Summary of formation energy and volume per atom for crystals that contain aluminium

The table lists the formation energy and volume per atom of 11 crystals that contain aluminium, calculated with r2SCAN-L in VASP 6.6.1.

| crystal | formation energy (eV/atom) | volume per atom (Å³) |
|---|---|---|
| AlGaInSb3 (I4mm) | 0.0038 | 27.277 |
| AlHg2 (I4/mmm) | 0.2655 | 22.692 |
| Al5Ag (C2/m) | 0.0401 | 16.197 |
| Hf2AlN (P6_3/mmc) | −1.1530 | 15.568 |
| Al3Cu2 (P-3m1) | −0.1752 | 14.581 |
| Nb2AlN (P6_3/mmc) | −0.8088 | 13.951 |
| Al3NiPtRu (P4mm) | −0.7922 | 13.249 |
| CsAlC2O6 (R-3) | −2.0137 | 13.084 |
| Al4Ni3Cu (Cmmm) | −0.5603 | 12.059 |
| Al4C3 (R-3m) | −0.2627 | 11.381 |
| KAlC2O6 (R-3) | −2.0269 | 11.368 |

A higher formation energy mostly goes with a larger volume per atom. The tendency does not hold for Al4C3 compared with Hf2AlN. With formation energy values of −0.2627 eV/atom and −1.1530 eV/atom, their volumes per atom are 11.381 Å³ and 15.568 Å³, so the volume per atom of Al4C3 is smaller. The formation energy is highest for AlHg2, with 0.2655 eV/atom, and lowest for KAlC2O6, with −2.0269 eV/atom. Averaged over the 3 crystals that contain carbon, the formation energy is −1.4344 eV/atom. For the remaining crystals the average is −0.3975 eV/atom.